**Point defects in crystals that contain tellurium: maximum gap near the Fermi level, maximum shift of a host atom and defect formation energy**

The values in the table are computed ones: the maximum gap near the Fermi level, maximum shift of a host atom and defect formation energy of 10 point defects in crystals that contain tellurium, from r2SCAN runs in the unnamed plane-wave code.

| crystal | crystal structure | defect | max. gap near the Fermi level (eV) | max. shift of a host atom (Å) | defect formation energy (eV) |
|---|---|---|---|---|---|
| ZnCdTe2 | R3m | Te vacancy (next to 3 Cd and 1 Zn), cell of 27 atoms | 1.7 | 0.784 | 2.257 |
| Zn5CdTe6 | Cm | Te vacancy (site 5 of 6), cell of 23 atoms | 1.4 | 1.115 | 2.997 |
| Zn5CdTeSe5 | Cm | Se interstitial, cell of 37 atoms | 1.4 | 1.049 | 1.905 |
| Mg2ZnCdTe4 | Cm | Te vacancy (next to 3 Mg and 1 Zn), cell of 31 atoms | 1.4 | 0.760 | 3.845 |
| YSiTe3 | – | Y vacancy, sheet, cell of 39 atoms | 1.1 | 0.120 | 7.031 |
| Zn4Te2SeS | Cm | Zn-on-S antisite, cell of 32 atoms | 0.8 | 0.498 | 4.443 |
| Mg2Zn4Te5Se | P3m1 | Zn-on-Te antisite (site 5 of 5), cell of 36 atoms | 0.7 | 0.073 | 4.056 |
| Zn2Cd3Te3S2 | R3m | S-on-Te antisite (next to 4 Cd), cell of 30 atoms | 0.6 | 0.485 | -0.868 |
| Zn4CdTeSe4 | R3m | Li interstitial, cell of 31 atoms | 0.5 | 0.215 | 0.220 |
| RuTe2 | Pa-3 | Ru-on-Te antisite, cell of 24 atoms | 0.3 | 0.150 | 4.606 |

The Te vacancy in ZnCdTe2 has the largest maximum gap near the Fermi level in the table, at 1.7 eV, and the Ru-on-Te antisite in RuTe2 has the smallest maximum gap near the Fermi level, at 0.3 eV. If you compare two crystals from the table, the one with the larger maximum shift of a host atom usually also has the larger maximum gap near the Fermi level. The tendency does not hold for the S-on-Te antisite in Zn2Cd3Te3S2 and the Y vacancy in YSiTe3. The maximum shift of a host atom of the S-on-Te antisite in Zn2Cd3Te3S2 is larger, 0.485 Å compared with 0.120 Å, but its maximum gap near the Fermi level, 0.6 eV, is smaller than that of the Y vacancy in YSiTe3, 1.1 eV. Averaged over the 6 crystals that contain cadmium, the maximum gap near the Fermi level is 1.2 eV. For the remaining crystals the average is 0.7 eV. All defects here carry no charge. Their energies are given for atoms exchanged with the pure elements.